## Distance to the site's neighbours and density of states near the Fermi level of gold-doped crystals

This memo reports distance to the site's neighbours and density of states near the Fermi level for 12 gold-doped crystals. All values come from r2SCAN+rVV10 calculations in the unnamed plane-wave code.

```json
[
  {"crystal": "AlCuPt2", "crystal structure": "P4/mmm", "defect": "Au-doped, cell of 32 atoms", "mean distance to neighbours (Å)": 2.75, "DOS within 0.4 eV of the Fermi level (states/eV per atom)": 0.202},
  {"crystal": "Ru", "crystal structure": "hcp", "defect": "Au-doped, cell of 36 atoms", "mean distance to neighbours (Å)": 2.72, "DOS within 0.4 eV of the Fermi level (states/eV per atom)": 0.756},
  {"crystal": "Sb", "crystal structure": "R-3m", "defect": "Au-doped, cell of 32 atoms", "mean distance to neighbours (Å)": 2.94, "DOS within 0.4 eV of the Fermi level (states/eV per atom)": 0.285},
  {"crystal": "Al3NiCuPt", "crystal structure": "R3m", "defect": "Au-doped, cell of 24 atoms", "mean distance to neighbours (Å)": 2.78, "DOS within 0.4 eV of the Fermi level (states/eV per atom)": 0.436},
  {"crystal": "FeNi3", "crystal structure": "Cu3Au type", "defect": "Au-doped, cell of 32 atoms", "mean distance to neighbours (Å)": 2.56, "DOS within 0.4 eV of the Fermi level (states/eV per atom)": 0.629},
  {"crystal": "ThNi2", "crystal structure": "cubic Laves", "defect": "Au-doped, cell of 24 atoms", "mean distance to neighbours (Å)": 2.64, "DOS within 0.4 eV of the Fermi level (states/eV per atom)": 1.009},
  {"crystal": "Cu4Pd", "crystal structure": "C2/m", "defect": "Au-doped, cell of 30 atoms", "mean distance to neighbours (Å)": 2.61, "DOS within 0.4 eV of the Fermi level (states/eV per atom)": 0.300},
  {"crystal": "WSi2", "crystal structure": "I4/mmm", "defect": "Au-doped, cell of 27 atoms", "mean distance to neighbours (Å)": 2.66, "DOS within 0.4 eV of the Fermi level (states/eV per atom)": 0.284},
  {"crystal": "PtSn2", "crystal structure": "fluorite", "defect": "Au-doped, cell of 24 atoms", "mean distance to neighbours (Å)": 2.86, "DOS within 0.4 eV of the Fermi level (states/eV per atom)": 0.345},
  {"crystal": "PtMo3", "crystal structure": "Pm-3n", "defect": "Au-doped, cell of 32 atoms", "mean distance to neighbours (Å)": 2.80, "DOS within 0.4 eV of the Fermi level (states/eV per atom)": 0.940},
  {"crystal": "VPt3", "crystal structure": "I4/mmm", "defect": "Au-doped, cell of 32 atoms", "mean distance to neighbours (Å)": 2.77, "DOS within 0.4 eV of the Fermi level (states/eV per atom)": 0.795},
  {"crystal": "AlPt3", "crystal structure": "I4/mcm", "defect": "Au-doped, cell of 32 atoms", "mean distance to neighbours (Å)": 2.78, "DOS within 0.4 eV of the Fermi level (states/eV per atom)": 0.460}
]
```

The density of states near the Fermi level ranges from 0.202 states/eV per atom for Au-doped AlCuPt2 up to 1.009 states/eV per atom for Au-doped ThNi2. Across the table, the density of states near the Fermi level and the distance to the site's neighbours vary without a clear connection. For the 3 crystals that contain copper, the density of states near the Fermi level averages 0.313 states/eV per atom. The rest average 0.611 states/eV per atom.